# Calculated outward shift of the neighbours, maximum shift of a host atom and defect formation energy for point defects in crystals that contain tin

This entry records outward shift of the neighbours, maximum shift of a host atom and defect formation energy of 10 point defects in crystals that contain tin. The values were calculated with PET-OMAD-S, using UPET.

```
crystal	crystal structure	defect	mean outward shift of neighbours (Å)	max. shift of a host atom (Å)	defect formation energy (eV)
TaSiSnC	Pmm2	Sn vacancy, cell of 31 atoms	-0.506	1.458	0.34
WSnO4	I4_1md	W vacancy, cell of 23 atoms	0.284	0.503	1.91
Sn3Pb3Te2SeS3	Cm	S-on-Pb antisite (site 2 of 2), cell of 36 atoms	0.074	0.411	1.82
GeSn4Te4Se	R3m	Sn vacancy (site 3 of 4), cell of 29 atoms	-0.036	0.153	0.62
Si2Ge3Sn	P3m1	Ge-on-Sn antisite, cell of 24 atoms	-0.121	0.143	-0.29
CdRh2Sn	Heusler	Sn vacancy, cell of 31 atoms	0.083	0.117	2.49
Cu2Ag10Sn3Sb	Pm	Ag vacancy (site 6 of 10), cell of 31 atoms	-0.034	0.115	0.38
CdSnTe2	R-3m	Sn vacancy, cell of 27 atoms	0.029	0.091	0.89
SnGeSiC	P3m1	Si-on-Ge antisite, cell of 36 atoms	-0.027	0.035	-0.04
Li2Ag4GeSn	R-3m	Li-on-Ge antisite, cell of 32 atoms	-0.014	0.019	-0.12
```

Where the outward shift of the neighbours was larger, the defect formation energy was mostly higher too. Against this tendency, the Li-on-Ge antisite in Li2Ag4GeSn had a larger outward shift of the neighbours than the Sn vacancy in GeSn4Te4Se (-0.014 Å and -0.036 Å) but a lower defect formation energy (-0.12 eV and 0.62 eV). A mean outward shift of the neighbours of -0.218 Å was found for the 3 crystals that contain silicon, and of 0.055 Å for the others. At the top of the range in outward shift of the neighbours stood the W vacancy in WSnO4 with 0.284 Å, and at the bottom the Sn vacancy in TaSiSnC with -0.506 Å. The energies listed are for neutral defects, where atoms were exchanged with the pure elements.